For 11 crystals of space group P6/mmm, volume per atom, longitudinal speed of sound and elastic constant C44 were calculated with r2SCAN using the unnamed code and are tabulated below.

| crystal | volume per atom (Å³) | longitudinal speed of sound (km/s) | C44 (GPa) |
|---|---|---|---|
| Hf | 22.053 | 3.90 | 59 |
| IrSn | 19.799 | 4.71 | 72 |
| CdRe3Ge2 | 17.873 | 4.97 | 61 |
| LiPt5 | 17.509 | 4.21 | 67 |
| HfAl2 | 17.449 | 5.39 | 92 |
| MoO3 | 14.875 | 9.00 | 60 |
| CaCu5 | 14.724 | 4.94 | 51 |
| ZrBe5 | 10.399 | 8.94 | 170 |
| HfBe5 | 10.122 | 7.10 | 175 |
| ZrNbB4 | 9.724 | 9.43 | 251 |
| HfNbB4 | 9.538 | 8.04 | 255 |

Crystals with a larger volume per atom mostly have a lower longitudinal speed of sound. MoO3 is an exception: its volume per atom is larger than that of HfBe5 (14.875 Å³ against 10.122 Å³), yet its longitudinal speed of sound is higher (9.00 km/s against 7.10 km/s). MoO3 and CaCu5 have nearly the same volume per atom (14.875 Å³ and 14.724 Å³) but a clearly different longitudinal speed of sound (9.00 km/s and 4.94 km/s).